**Calculated degree of spin polarisation near the Fermi level and maximum atomic spin moment of crystals of space group Pm-3m that contain nitrogen**

The table below lists the degree of spin polarisation near the Fermi level and maximum atomic spin moment of 6 crystals of space group Pm-3m that contain nitrogen, which we calculate with PBEsol in GPAW 26.7.0. The crystal structures used here are relaxed beforehand with PBE. The mean atomic mass needs no calculation, since the formula fixes it.

| crystal | mean atomic mass (u) | degree of spin polarisation (%) | max. spin moment of an atom (μB) |
|---|---|---|---|
| VNi3N | 48.21 | 22 | 1.9 |
| Mn3ZnN | 48.84 | 19 | 1.3 |
| ZnFe3N | 49.38 | 4 | 1.6 |
| Mn3GaN | 49.71 | 30 | 1.0 |
| Ni4N | 49.76 | 54 | 0.7 |
| ZnCo3N | 51.24 | 34 | 1.0 |

The table shows a tendency for maximum atomic spin moment to fall where degree of spin polarisation near the Fermi level rises. The tendency does not hold for VNi3N and Mn3ZnN. With 22 % against 19 %, VNi3N has the higher degree of spin polarisation near the Fermi level, yet its maximum atomic spin moment (1.9 μB) is larger than that of Mn3ZnN (1.3 μB). For degree of spin polarisation near the Fermi level, the values run between 4 % for ZnFe3N and 54 % for Ni4N. A mean degree of spin polarisation near the Fermi level of 19 % holds for the 3 crystals that contain zinc, against 35 % for the remaining ones.